## Table of mean nearest-neighbour distance and band gap for crystals that contain lead

Using CP2K, the mean nearest-neighbour distance and band gap of the 14 crystals that contain lead collected in this table were computed with optB88-vdW. Unlike the other columns, the mean atomic mass comes from the formula alone, not from the calculations.

| crystal | mean nearest-neighbour distance (Å) | band gap (eV) | mean atomic mass (u) |
|---|---|---|---|
| Sr2Pb3 (P4/mbm) | 3.2965 | 0.0 | 159.37 |
| Na2SnPbI6 (P4/m) | 3.2756 | 1.2 | 113.33 |
| Ca3LaPb8 (P-4m2) | 3.2089 | 0.0 | 159.73 |
| CsPbCl3 (cubic perovskite) | 3.0795 | 2.1 | 89.29 |
| PbS (rock salt) | 3.0385 | 0.6 | 119.63 |
| CdPbSe2 (P4/mmm) | 3.0195 | 0.0 | 119.39 |
| SiSnPb4 (P3m1) | 2.8803 | 0.0 | 162.60 |
| SiPb3 (R3m) | 2.8271 | 0.0 | 162.42 |
| Sc3PbB (Pm-3m) | 2.5307 | 0.0 | 70.58 |
| SiGe2Pb (P3m1) | 2.5304 | 0.0 | 95.14 |
| ZnSiPbS4 (R3m) | 2.4520 | 0.0 | 61.27 |
| SiPbP2 (P3m1) | 2.3802 | 0.3 | 74.31 |
| ZnCu2PbS4 (I-42m) | 2.3781 | 0.0 | 65.99 |
| Ti4ZnPbN2 (P-6m2) | 2.3079 | 0.0 | 61.51 |

Among these crystals, Sr2Pb3 has the largest mean nearest-neighbour distance, 3.2965 Å, and Ti4ZnPbN2 the smallest mean nearest-neighbour distance, 2.3079 Å. In most cases, a higher mean atomic mass goes together with a larger mean nearest-neighbour distance. One deviation concerns SiSnPb4 and Na2SnPbI6, where the mean atomic mass is higher for SiSnPb4 (162.60 u, compared with 113.33 u for Na2SnPbI6) but the mean nearest-neighbour distance of SiSnPb4 (2.8803 Å) is smaller than that of Na2SnPbI6 (3.2756 Å). Likewise, SiPb3 shows the higher mean atomic mass when compared with CsPbCl3 (162.42 u and 89.29 u, respectively), but its mean nearest-neighbour distance is smaller (2.8271 Å against 3.0795 Å).